The 13 crystals that contain aluminium in the table below were treated with BEEF-vdW in VASP 6.6.1, and their calculated volume per atom and minimum direct gap are listed. The mean atomic mass given in the table is derived from the composition alone and is not a result of the calculations.

| crystal | structure | volume per atom (Å³) | mean atomic mass (u) | minimum direct gap (eV) |
|---|---|---|---|---|
| ZrAlAgTe4 | I-4 | 36.29 | 105.21 | 1.2 |
| AlGaIn2Te4 | I-42m | 32.82 | 104.59 | 0.2 |
| Al3InSb4 | Amm2 | 32.07 | 85.35 | 0.6 |
| Mg2AlAgSe4 | I-42m | 26.50 | 62.42 | 1.9 |
| Al3InAs4 | Amm2 | 25.16 | 61.93 | 1.0 |
| AlGaIn2S4 | I-42m | 24.65 | 56.82 | 0.5 |
| AlGaIn2P4 | P-4m2 | 23.64 | 56.28 | 1.2 |
| AlAgS2 | I-42d | 22.05 | 49.74 | 2.1 |
| Al3InP4 | Amm2 | 22.16 | 39.96 | 1.7 |
| Al3InN4 | Amm2 | 11.96 | 31.47 | 1.9 |
| AlO | I4/mmm | 13.13 | 21.49 | 3.5 |
| AlN | wurtzite | 10.65 | 20.49 | 4.2 |
| Al4CN2O | I-42m | 11.06 | 20.49 | 2.7 |

- A larger volume per atom is, on the whole, accompanied by a smaller minimum direct gap.
- This tendency is not without exceptions. ZrAlAgTe4 has a larger volume per atom than AlGaIn2S4 (36.29 Å³ against 24.65 Å³), yet its minimum direct gap is larger (1.2 eV against 0.5 eV).
- AlN shows the largest minimum direct gap (4.2 eV) and AlGaIn2Te4 the smallest (0.2 eV).